# Zinc-doped crystals: density of states near the Fermi level and substitution energy

This table holds calculated density of states near the Fermi level and substitution energy for 14 zinc-doped crystals. The method is PBEsol, the program GPAW.

| crystal | crystal structure | defect | DOS within 0.4 eV of the Fermi level (states/eV per atom) | substitution energy (eV) |
|---|---|---|---|---|
| MgCu4Sn | F-43m | Zn-doped, cell of 24 atoms | 0.13 | −0.1 |
| Ga3Sb2As | P3m1 | Zn-doped, cell of 24 atoms | 0.14 | 0.3 |
| Li5Al4 | P-3m1 | Zn-doped, cell of 36 atoms | 0.18 | −0.1 |
| AlCu | C2/m | Zn-doped, cell of 30 atoms | 0.21 | 0.2 |
| Ga3Pt5 | Cmmm | Zn-doped, cell of 32 atoms | 0.28 | 0.0 |
| CuAg | R-3m | Zn-doped, cell of 32 atoms | 0.30 | −0.5 |
| Cu4Pd | P4_2/m | Zn-doped, cell of 40 atoms | 0.31 | −0.7 |
| Al2Cu | P2/m | Zn-doped, cell of 36 atoms | 0.31 | 0.1 |
| Au4Pt | R-3m | Zn-doped, cell of 35 atoms | 0.33 | −0.9 |
| SrPdPtAs2 | Cmme | Zn-doped, cell of 30 atoms | 0.43 | 0.6 |
| Al3CoNi2 | P-3m1 | Zn-doped, cell of 36 atoms | 0.52 | 1.0 |
| Al9Co7 | Pm-3m | Zn-doped, cell of 32 atoms | 0.55 | 0.8 |
| Ti3Al8Mo | Imm2 | Zn-doped, cell of 24 atoms | 0.57 | 0.1 |
| Zr2Cu | I4/mmm | Zn-doped, cell of 27 atoms | 0.73 | −0.1 |

Here the substitution energy says little about the density of states near the Fermi level. The highest density of states near the Fermi level in the table belongs to Zn-doped Zr2Cu, 0.73 states/eV per atom, the lowest to Zn-doped MgCu4Sn, 0.13 states/eV per atom.

Only neutral defects are considered, and atoms added or removed are exchanged with the pure elements.